### Crystals of space group P-42m compared by Poisson's ratio and elastic constant C11

I ran PET-OMAD-S calculations in UPET for 6 crystals of space group P-42m, and the table collects the resulting Poisson's ratio and elastic constant C11. I include the mean atomic mass for reference. It depends only on the formula.

| crystal | Poisson's ratio | C11 (GPa) | mean atomic mass (u) |
|---|---|---|---|
| Al6GaBN8 | 0.252 | 319.31 | 22.16 |
| AlGaIn2N4 | 0.293 | 215.42 | 47.80 |
| Si14GeC | 0.257 | 152.43 | 29.86 |
| AlGaIn2As4 | 0.290 | 83.52 | 78.25 |
| Cd4TeSe2S | 0.365 | 61.75 | 95.91 |
| Al2HgTe4 | 0.298 | 48.18 | 109.28 |

I see a general tendency for the mean atomic mass to be lower when the elastic constant C11 is higher. It is a tendency, not a law. The tendency does not hold for AlGaIn2N4 compared with Si14GeC. Although the elastic constant C11 of AlGaIn2N4 is higher (215.42 GPa against 152.43 GPa), its mean atomic mass, 47.80 u, is higher than the 29.86 u of Si14GeC.

On average, the elastic constant C11 is 206.08 GPa for the 3 crystals that contain gallium and 87.45 GPa for the rest. The elastic constants C11 range from 48.18 GPa for Al2HgTe4 up to 319.31 GPa for Al6GaBN8.

Keep in mind that calculations of this sort leave open whether all of these crystals can be made, and some exist only on paper.